# Volumes per atom across a set of crystals that contain lead

Using PET-OMAD-S in UPET 0.3.1, volumes per atom were calculated for 12 crystals that contain lead, and the table gives the results. Unlike the other columns, the mean atomic mass comes from the formula, not from the calculations.

```
crystal      structure  volume per atom (Å³)  mean atomic mass (u)
SiPb             I-4m2                 23.57                117.64
Zn2PbTe2Se        Imm2                 31.06                112.02
PbHCl           P4/nmm                 18.57                 81.22
SnPb3O8           Immm                 13.74                 72.36
AgPb            P4/mmm                 22.74                157.53
PbTiO3            I4/m                 14.56                 60.61
SiPb2N4             Pm                 14.35                 71.22
SnPbSeS          I-4m2                 26.08                109.24
SrPb3       Cu3Au type                 30.21                177.30
SiSnPbC             Pm                 22.23                 91.50
PtRhPb4           I422                 22.40                187.80
La2Cu2SnPb       P-6m2                 24.10                121.80
```

As a rule, a larger volume per atom goes with a higher mean atomic mass in this table. Compare Zn2PbTe2Se with PtRhPb4: Zn2PbTe2Se has the larger volume per atom, 31.06 Å³ against 22.40 Å³, and still its mean atomic mass (112.02 u) is lower than that of PtRhPb4 (187.80 u). A clear contrast appears between SiSnPbC and PtRhPb4: nearly equal in volume per atom (22.23 Å³, 22.40 Å³), they differ in mean atomic mass (91.50 u, 187.80 u).